# Calculated density of states near the Fermi level and work function of films with (11-20) faces

The table lists the density of states near the Fermi level and work function of 7 films with (11-20) faces, all calculated with PBEsol in GPAW. The crystal structures had been relaxed with PBE before these calculations.

\begin{tabular}{lrrrr}
\hline
crystal & crystal structure & film & DOS within 0.2 eV of the Fermi level (states/eV per atom) & work function (eV) \\
\hline
Co2PBr(11-20) & P-6m2 & 8.1 Å & 0.786 & 4.9 \\
WN(11-20) & WC type & 7.2 Å & 0.625 & 4.6 \\
InAuSb2(11-20) & R3m & 9.0 Å & 0.562 & 4.6 \\
VB2(11-20) & P6/mmm & 9.0 Å & 0.443 & 5.3 \\
CdHg(11-20) & R-3m & 14.2 Å & 0.385 & 4.1 \\
NbSiC2(11-20) & P3m1 & 4.8 Å & 0.355 & 4.3 \\
Cu(11-20) & hcp & 7.7 Å & 0.354 & 4.2 \\
\hline
\end{tabular}

In general, a larger work function goes with a higher density of states near the Fermi level in this table. An exception is VB2(11-20) against WN(11-20): VB2(11-20) has the larger work function of the two (5.3 eV against 4.6 eV), yet its density of states near the Fermi level of 0.443 states/eV per atom is lower than that of WN(11-20) (0.625 states/eV per atom). The highest density of states near the Fermi level in the table belongs to Co2PBr(11-20) (0.786 states/eV per atom), the lowest to Cu(11-20) (0.354 states/eV per atom).